For 14 crystals that contain oxygen, band gaps were calculated with MS2 using VASP 6.6.1 and are tabulated below. The crystal structures had been relaxed with PBEsol before these calculations. The mean atomic mass is not calculated but follows from the formula.

| crystal | structure | band gap (eV) | mean atomic mass (u) |
|---|---|---|---|
| TaO2 | rutile | 0.00 | 71 |
| BaAl2PbO6 | P4/mmm | 0.00 | 49 |
| Pr2O3 | P-3m1 | 0.27 | 66 |
| LiCd5O3F5 | R3m | 0.96 | 51 |
| Sr2NbGaO6 | P4/mmm | 1.01 | 43 |
| Ca4SbAsO | I4mm | 1.39 | 53 |
| HfTi3O8 | I-42m | 2.92 | 38 |
| Lu2Ti2O7 | Fd-3m | 2.97 | 51 |
| BaCaHf2O6 | P4/mmm | 3.88 | 63 |
| Ti2SnO6 | C222 | 3.89 | 34 |
| Sc2O3 | P-3m1 | 3.92 | 28 |
| HfTi2SnO8 | P3m1 | 4.14 | 43 |
| TaPO5 | C2/m | 4.23 | 42 |
| MgCO3 | R-3c | 5.60 | 17 |

- In most cases a crystal with a larger band gap has a lower mean atomic mass.
- Compared with BaAl2PbO6, BaCaHf2O6 has the larger band gap (3.88 eV against 0.00 eV), yet its mean atomic mass of 63 u is higher than the 49 u of BaAl2PbO6.
- With band gap values of 3.88 eV and 3.92 eV, BaCaHf2O6 and Sc2O3 are close, yet their mean atomic mass differs clearly: 63 u against 28 u.